Overview of the calculated transverse speed of sound, density, shear modulus and bulk modulus of crystals of space group Cmmm

Calculations with HSE06, carried out in the unnamed code, provided the transverse speed of sound, density, shear modulus and bulk modulus of the 9 crystals of space group Cmmm given in the table.

```
crystal,transverse speed of sound (km/s),density (g/cm³),shear modulus (GPa),bulk modulus (GPa)
Al4Ni3Ag,3.2,6.339,66,150.04
Co2IrSn3,2.8,10.513,85,155.72
InWO4,3.3,8.406,91,219.93
InMoO4,3.8,6.379,92,213.19
Zn2CdCo6Si3,3.5,8.301,101,189.07
VSnO4,4.5,5.981,123,243.35
GaMoO4,4.5,6.152,125,246.64
ZrTaCo4Si4,4.1,8.115,137,223.77
AlMoO4,5.4,5.309,153,259.86
```

The highest density in the table is found for Co2IrSn3, at 10.513 g/cm³, and the lowest for AlMoO4, at 5.309 g/cm³. The densities and transverse speeds of sound in the table are broadly anticorrelated: crystals with a higher density mostly show a lower transverse speed of sound. Counter to this tendency, the transverse speed of sound of Zn2CdCo6Si3 (3.5 km/s) is higher than that of Al4Ni3Ag (3.2 km/s), even though the density of Zn2CdCo6Si3 is higher (8.301 g/cm³ vs 6.339 g/cm³).